The maximum shift of a host atom and defect formation energy in this table came from SevenNet-0 calculations run in SevenNet 0.13.0, one for each of the 9 strontium vacancies.

\begin{tabular}{lrrrr}
\hline
crystal & crystal structure & defect & max. shift of a host atom (Å) & defect formation energy (eV) \\
\hline
Sr2ZrRuO6 & I4/m & Sr vacancy, cell of 29 atoms & 0.25 & 5.2 \\
SrLi2HfGe2 & P-62m & Sr vacancy, cell of 35 atoms & 0.16 & 1.6 \\
SrI2 & Pnma & Sr vacancy, cell of 23 atoms & 0.16 & 4.6 \\
SrAlGa & P-6m2 & Sr vacancy, cell of 23 atoms & 0.14 & 2.3 \\
SrCa2F6 & I4/mmm & Sr vacancy, cell of 35 atoms & 0.23 & 12.9 \\
Sr2NbRuO6 & I4/m & Sr vacancy, cell of 29 atoms & 0.24 & 4.4 \\
SrTiO3 & P6\_3/mmc & Sr vacancy (9-fold site), cell of 29 atoms & 0.39 & 7.9 \\
SrGa2 & P6/mmm & Sr vacancy, cell of 23 atoms & 0.05 & 2.3 \\
SrLa2Se2S2 & Cc & Sr vacancy, cell of 27 atoms & 0.19 & 4.4 \\
\hline
\end{tabular}

There was a rough trend: a larger maximum shift of a host atom tended to come with a higher defect formation energy. An exception we marked was the Sr vacancy in Sr2ZrRuO6. Its maximum shift of a host atom of 0.25 Å was larger than the 0.23 Å of the Sr vacancy in SrCa2F6, but its defect formation energy of 5.2 eV came out lower than the 12.9 eV of the Sr vacancy in SrCa2F6. The Sr vacancy in SrTiO3 stood out with the largest maximum shift of a host atom of the set, 0.39 Å, and the Sr vacancy in SrGa2 with the smallest maximum shift of a host atom, 0.05 Å. Among the 3 crystals that contain oxygen, the average maximum shift of a host atom was 0.29 Å, against 0.15 Å among all the others.